### Crystals of four elements compared by minimum direct gap, density and formation energy

Below are PBEsol values of minimum direct gap, density and formation energy for 14 crystals of four elements, obtained with the unnamed plane-wave code.

| crystal | structure | minimum direct gap (eV) | density (g/cm³) | formation energy (eV/atom) |
|---|---|---|---|---|
| Ba2TiPbO6 | Fm-3m | 1.7 | 7.45 | −2.49 |
| Zr2SnPbO6 | P4/mmm | 2.0 | 7.10 | −2.43 |
| Sr2HfSnO6 | Fm-3m | 4.0 | 6.95 | −2.85 |
| SrZr2PbO6 | I-42m | 3.4 | 6.89 | −2.94 |
| Zn4SiSnO8 | F-43m | 1.4 | 5.99 | −1.71 |
| Nb2ZnCdO7 | Imma | 2.0 | 5.87 | −2.11 |
| Zn4BeTe2Se3 | Imm2 | 1.2 | 5.43 | −0.54 |
| BaCaTi2O6 | P4mm | 2.3 | 5.10 | −3.20 |
| ScAlGa2O6 | P1 | 3.2 | 4.73 | −2.58 |
| Mg2ZnGeO4 | P4mm | 1.7 | 4.64 | −1.86 |
| Sc4InBAs6 | P3m1 | 0.3 | 4.43 | −0.44 |
| Sr2MgB2Se6 | C2/m | 1.1 | 4.41 | −0.93 |
| AlGaInP3 | Imm2 | 1.4 | 3.85 | −0.38 |
| RbCOF3 | P2_1/c | 6.4 | 2.99 | −2.07 |

Minimum direct gap and formation energy tend to move in opposite directions across the table. Counter to this, the formation energy of RbCOF3 (−2.07 eV/atom) is higher than that of BaCaTi2O6 (−3.20 eV/atom), although RbCOF3 has the larger minimum direct gap (6.4 eV against 2.3 eV). AlGaInP3 and Sr2MgB2Se6 also deviate, since AlGaInP3 has the larger minimum direct gap (1.4 eV vs. 1.1 eV) but the higher formation energy (−0.38 eV/atom vs. −0.93 eV/atom). The 10 crystals that contain oxygen have a mean minimum direct gap of 2.8 eV, against 1.0 eV for the rest.